## Table: effective electron mass and formation energy for crystals of space group R3

Below are the effective electron mass and formation energy of 15 crystals of space group R3. None of these numbers comes from experiment. They were all calculated in GPAW 26.7.0 at the r2SCAN level.

| crystal | electron mass (mₑ) | formation energy (eV/atom) |
|---|---|---|
| MgHfCdGeO6 | 0.4 | -2.498 |
| ZnCd5Se4S2 | 0.1 | -0.792 |
| CsKGeH6O6 | 0.4 | -1.402 |
| Ag6AsPS6 | 0.5 | -0.176 |
| AlIn3O6 | 0.2 | -2.143 |
| AlIn3S6 | 0.1 | -0.871 |
| Sc2AlBiO6 | 0.9 | -2.966 |
| AlGaIn2S6 | 0.1 | -0.834 |
| AlGa2InS6 | 0.1 | -0.819 |
| BaSrScNbO6 | 0.7 | -3.412 |
| MgCdWGeO6 | 1.2 | -1.975 |
| Al2SnPbO6 | 0.6 | -2.263 |
| CsKPbH6O6 | 0.5 | -1.245 |
| CsKSnH6O6 | 0.4 | -1.420 |
| LaLuScAlO6 | 0.8 | -3.512 |

The mean effective electron mass is 0.1 mₑ for the 4 crystals that contain indium. It is 0.6 mₑ for the others in the table. The effective electron mass and the formation energy tend to move in opposite directions in this table. A crystal with a larger effective electron mass will most often have a lower formation energy. A few may break the pattern. The trend does not hold for every pair. Compare Ag6AsPS6 with AlIn3O6. The effective electron mass of Ag6AsPS6 is 0.5 mₑ, that of AlIn3O6 is 0.2 mₑ. But the formation energy of Ag6AsPS6 is higher, at -0.176 eV/atom against -2.143 eV/atom. MgCdWGeO6 and MgHfCdGeO6 likewise go against the tendency. With 1.2 mₑ, MgCdWGeO6 has a larger effective electron mass than MgHfCdGeO6, which has 0.4 mₑ. But the formation energy of MgCdWGeO6 is higher: -1.975 eV/atom, compared with -2.498 eV/atom for MgHfCdGeO6.